Calculated Young's modulus, elastic constant C11 and mean nearest-neighbour distance of crystals of three elements

The table lists the Young's modulus, elastic constant C11 and mean nearest-neighbour distance of 11 crystals of three elements. All values were calculated with PET-OMat-S in UPET 0.3.1.

```
crystal   structure  Young's modulus (GPa)  C11 (GPa)  mean nearest-neighbour distance (Å)
NiRhRu2        P3m1                  305.6      430.8                               2.5840
TiTaO4      P-42_1m                  236.2      264.6                               1.9991
ZnGeN2          R3m                  198.0      265.7                               1.8925
MgCo6Sn6     P6/mmm                  131.3      194.5                               2.6495
Ni3SeS          R32                  121.1      195.4                               2.2736
NaZrS2          R3m                   77.0      112.4                               2.6752
CdPbSe2        R-3m                   57.2       80.8                               2.9441
CuPbP2        I-42d                   48.1       74.3                               2.3748
Zn2NiHg      P4/mmm                   32.6       96.1                               2.6025
LaTiPb4      P6/mmm                   23.9       71.1                               3.2172
K2ReBr6       Fm-3m                   12.3       15.9                               2.8087
```

There is a trend. A higher elastic constant C11 tends to go with a smaller mean nearest-neighbour distance. Not every pair follows the trend. Take MgCo6Sn6 and CuPbP2, with an elastic constant C11 of 194.5 GPa and 74.3 GPa. The mean nearest-neighbour distance values are 2.6495 Å and 2.3748 Å. So the mean nearest-neighbour distance of MgCo6Sn6 is larger, against the trend. The mean nearest-neighbour distance ranges from 1.8925 Å for ZnGeN2 to 3.2172 Å for LaTiPb4.